This table reports the band gaps of 10 crystals of space group Cmcm, calculated with PBEsol using GPAW. The geometries used here come from an earlier relaxation with r2SCAN. Mean atomic masses were obtained from the formulas and are not outputs of the calculations.

| crystal | mean atomic mass (u) | band gap (eV) |
|---|---|---|
| CaSO4 | 23 | 6.0 |
| MgAl2 | 26 | 0.0 |
| NaGaF4 | 28 | 4.8 |
| Ga2O3 | 37 | 1.4 |
| LiAgPdH2 | 45 | 0.0 |
| Cu2O | 48 | 0.5 |
| MoC | 54 | 0.0 |
| WO3 | 58 | 1.3 |
| InCl | 75 | 1.1 |
| CsAg2BrCl2 | 83 | 2.1 |

Here the mean atomic mass and the band gap appear to be largely unrelated.